## Computed net spin moments per atom of crystals of space group C2/m

Calculated with r2SCAN in VASP 6.6.1, the net spin moments per atom of 16 crystals of space group C2/m are collected in the table below. Before these calculations, all structures were relaxed with PBE+U. Unlike the other columns, the mean atomic mass comes directly from the formula.

```
crystal,net moment per atom (μB),mean atomic mass (u)
Na3MnNi2O6,0.000,28.1
Rb2Cr2Sb2O7,0.001,48.5
Ta6CrAg2O18,0.074,60.8
MnCr2Co2O8,0.077,31.1
Mg3NiP2O9,0.133,22.5
Lu2CoSi4O12,0.158,37.5
Li3V2CuO6,0.167,23.5
K2Ta4Ni2O13,0.191,53.7
Cs2TiFe3F12,0.219,39.4
NaFeSn2F11,0.267,35.0
K3V2CoO8,0.285,29.0
La2Cr2GeO9,0.286,42.7
NaZr2MnF11,0.333,31.3
VMn5O8,0.357,32.4
Li4Fe3CoO8,0.937,23.9
Sr2Mn6O13,0.952,33.9
```

Of all entries, Sr2Mn6O13 has the largest net spin moment per atom, at 0.952 μB, and Na3MnNi2O6 the smallest, at 0.000 μB. In these data, net spin moment per atom and mean atomic mass do not appear to be related in any clear way.